# Films that contain nitrogen: calculated electron affinity, surface energy and ionisation energy

Below are calculated values of the electron affinity, surface energy and ionisation energy for 6 films that contain nitrogen. The method is PBEsol, and the program is VASP.

| crystal | crystal structure | film | electron affinity (eV) | surface energy (J/m²) | ionisation energy (eV) |
|---|---|---|---|---|---|
| In5AsP2N2(100) | I-4m2 | 5.9 Å | 4.69 | 0.8 | 4.740 |
| Al2InAsN2(11-20) | P3m1 | 5.2 Å | 4.70 | 0.9 | 4.829 |
| MgGeN2(11-20) | R3m | 9.6 Å | 4.15 | 1.2 | 4.899 |
| Al2B2PN3(010) | Cm | 4.0 Å | 4.47 | 1.3 | 5.038 |
| In2PN(11-20) | P3m1 | 5.7 Å | 4.63 | 0.6 | 5.213 |
| AlN(10-10) | wurtzite | 16.2 Å | 2.98 | 2.3 | 5.719 |

At the top of the range in ionisation energy stands AlN(10-10), with 5.719 eV. At the bottom stands In5AsP2N2(100), with 4.740 eV. Crystals with a larger electron affinity mostly have a lower ionisation energy. There are exceptions. The tendency fails for In2PN(11-20) and MgGeN2(11-20). Of the two, In2PN(11-20) has the larger electron affinity, with 4.63 eV against 4.15 eV. But the ionisation energy of In2PN(11-20) is higher: 5.213 eV against 4.899 eV.